Table of outward shift of the neighbours and maximum gap near the Fermi level for point defects in crystals that contain phosphorus

For 7 point defects in crystals that contain phosphorus, outward shift of the neighbours and maximum gap near the Fermi level as calculated with PBEsol using the unnamed plane-wave code.

| crystal | crystal structure | defect | mean outward shift of neighbours (Å) | max. gap near the Fermi level (eV) |
|---|---|---|---|---|
| Al5Ga3AsP7 | R3m | P vacancy (site 3 of 7), cell of 47 atoms | -0.181 | 0.3 |
| Li6PBrO5 | F-43m | P vacancy, cell of 51 atoms | -0.144 | 3.8 |
| Al2Ga3InAs4P2 | P1 | P-on-As antisite (site 4 of 8), cell of 24 atoms | -0.061 | 1.0 |
| Al2Ga4P5N | C2 | Ga vacancy (next to 4 P), cell of 35 atoms | -0.284 | 0.4 |
| Na4Mg4Sb3P | Cm | Sb-on-P antisite, cell of 48 atoms | 0.157 | 0.5 |
| Ga2InP3 | I-4m2 | Ga vacancy, cell of 29 atoms | -0.224 | 1.0 |
| AlInP2 | Pmc2_1 | Al vacancy, cell of 31 atoms | -0.245 | 1.2 |

Outward shift of the neighbours is largest for the Sb-on-P antisite in Na4Mg4Sb3P (0.157 Å) and smallest for the Ga vacancy in Al2Ga4P5N (-0.284 Å). In this table, outward shift of the neighbours does not follow maximum gap near the Fermi level in any clear way.